## Crystals of space group Fmm2 that contain nitrogen and their computed density and lattice parameter a

We computed density and lattice parameter a with PBE in VASP 6.6.1 for 16 crystals of space group Fmm2 that contain nitrogen, and the table gives the results. The mean atomic mass column is not a result of the calculations but follows from the formula.

| crystal | density (g/cm³) | mean atomic mass (u) | a (Å) |
|---|---|---|---|
| Ca2Ru2N3F3 | 3.5 | 38 | 7.54 |
| Al2Ga2PN3 | 4.2 | 33 | 6.70 |
| Ta5V3N8 | 11.9 | 73 | 5.64 |
| Nb2W2C3N | 11.5 | 75 | 5.72 |
| Sr2Ru2N3F3 | 4.3 | 48 | 7.68 |
| K2Na2Pb2P3N | 3.6 | 65 | 8.72 |
| Ti2W2C3N | 10.1 | 64 | 5.60 |
| Ta2V2CN3 | 10.7 | 65 | 5.57 |
| Sc6GaInN8 | 4.4 | 35 | 7.39 |
| Ba2Ru2N3F3 | 4.9 | 58 | 7.75 |
| Al2Ga2P3N | 3.5 | 38 | 7.44 |
| Ta2W2CN3 | 15.2 | 98 | 5.73 |
| Al3GaAs2N2 | 4.2 | 41 | 7.05 |
| Ta2W2C3N | 14.8 | 97 | 5.73 |
| K2Na2Pb2PN3 | 4.2 | 61 | 8.41 |
| Ta2V2C3N | 10.3 | 64 | 5.57 |

For most of these crystals, a higher density goes along with a smaller lattice parameter a. Look at Ta2W2CN3 and Ta2V2C3N to see that the rule is not strict: Ta2W2CN3 has a higher density (15.2 g/cm³ against 10.3 g/cm³), but a larger lattice parameter a (5.73 Å against 5.57 Å). The 6 crystals that contain carbon have a mean lattice parameter a of 5.65 Å, and the others one of 7.43 Å. These calculations say nothing about whether every crystal here can actually be made. Some are known only on paper.